Tabulated ionisation energy, minimum direct gap and electron affinity for films that contain tellurium

The ionisation energy, minimum direct gap and electron affinity of 14 films that contain tellurium were calculated with r2SCAN by means of VASP 6.6.1. The values are reported in the table below. The crystal structures had been relaxed beforehand with PBEsol.

| crystal | crystal structure | film | ionisation energy (eV) | minimum direct gap (eV) | electron affinity (eV) |
|---|---|---|---|---|---|
| BiSbTe4(010) | C2/m | 9.2 Å | 4.2 | 0.2 | 3.97 |
| NaGaTe2(101) | I4/mcm | 13.0 Å | 5.2 | 1.2 | 4.10 |
| Pb3TeSeS(110) | I4mm | 9.3 Å | 4.5 | 0.9 | 3.55 |
| Sb4Te5Se(010) | Cm | 8.5 Å | 5.0 | 1.0 | 4.05 |
| CuBiTeO(100) | P4/nmm | 8.0 Å | 3.9 | 0.4 | 3.63 |
| ZnTe(11-20) | wurtzite | 8.6 Å | 5.6 | 2.7 | 2.97 |
| Sn4Pb2Te3Se3(110) | P2/m | 3.8 Å | 4.6 | 0.5 | 4.06 |
| Cd2TeSe(11-20) | P3m1 | 8.9 Å | 5.8 | 2.0 | 3.86 |
| Cd5Te4Se(010) | R3m | 4.5 Å | 5.6 | 2.4 | 3.26 |
| GeSnTe2(010) | Cm | 6.4 Å | 4.6 | 0.5 | 4.16 |
| GeSn2Te2S(11-20) | P3m1 | 8.4 Å | 4.7 | 0.9 | 3.95 |
| MgCd3Te2S2(11-20) | R3m | 10.8 Å | 5.7 | 1.7 | 3.92 |
| TlBiTeSe(11-20) | R3m | 4.4 Å | 4.9 | 1.5 | 3.46 |
| InTe(110) | C2/m | 16.6 Å | 5.3 | 0.7 | 5.02 |

- Of all entries, the minimum direct gap of ZnTe(11-20) is the largest, with 2.7 eV. The minimum direct gap of BiSbTe4(010) is the smallest, with 0.2 eV.
- The ionisation energy and the minimum direct gap are broadly related in the same sense, a higher ionisation energy usually going with a larger minimum direct gap.
- An exception is provided by InTe(110) and TlBiTeSe(11-20). The ionisation energy is higher for InTe(110), at 5.3 eV compared with 4.9 eV, yet the minimum direct gap of InTe(110) is smaller, at 0.7 eV compared with 1.5 eV.
- The 3 crystals that contain cadmium have a mean minimum direct gap of 2.0 eV, while the mean for the remaining crystals is 1.0 eV.